### Table of maximum atomic spin moments for crystals that contain palladium

None of the numbers below were measured. The maximum atomic spin moments of these 10 crystals that contain palladium were calculated with PBEsol in SIESTA. Before these calculations, the structures had been relaxed with PBE. The average atomic mass comes from the chemical formula rather than from the calculations.

| crystal | mean atomic mass (u) | max. spin moment of an atom (μB) |
|---|---|---|
| MnPd3 (Cu3Au type) | 94 | 4.11 |
| MnPd2Sb (Heusler) | 97 | 4.05 |
| MnCoCu3Pd3 (Pmm2) | 78 | 3.89 |
| FePdPt (Cm) | 119 | 3.15 |
| Fe4NiPd3Pt4 (P1) | 115 | 3.08 |
| FeCoPd2 (P4/mmm) | 82 | 3.05 |
| CoNiPd2 (Cmmm) | 83 | 1.96 |
| Co7Pd3 (P3m1) | 73 | 1.89 |
| CoPd3B2 (Fmm2) | 67 | 1.20 |
| MgNiPd2O4 (C2/m) | 45 | 0.00 |

There is a clear tendency here for a larger maximum atomic spin moment to come with a higher mean atomic mass. Not every crystal fits. MnPd3 has a maximum atomic spin moment of 4.11 μB and FePdPt one of 3.15 μB, so the maximum atomic spin moment of MnPd3 is larger. Yet the mean atomic mass of MnPd3 is lower: 94 u against 119 u.

The comparison of MnCoCu3Pd3 with Fe4NiPd3Pt4 also goes against the trend. The maximum atomic spin moment of MnCoCu3Pd3 is larger (3.89 μB versus 3.08 μB), while its mean atomic mass (78 u) is lower than that of Fe4NiPd3Pt4 (115 u). Of all the crystals here, MnPd3 has the largest maximum atomic spin moment (4.11 μB) and MgNiPd2O4 the smallest (0.00 μB). Split the table in two. The 3 crystals that contain manganese average 4.02 μB in maximum atomic spin moment, the others 2.05 μB.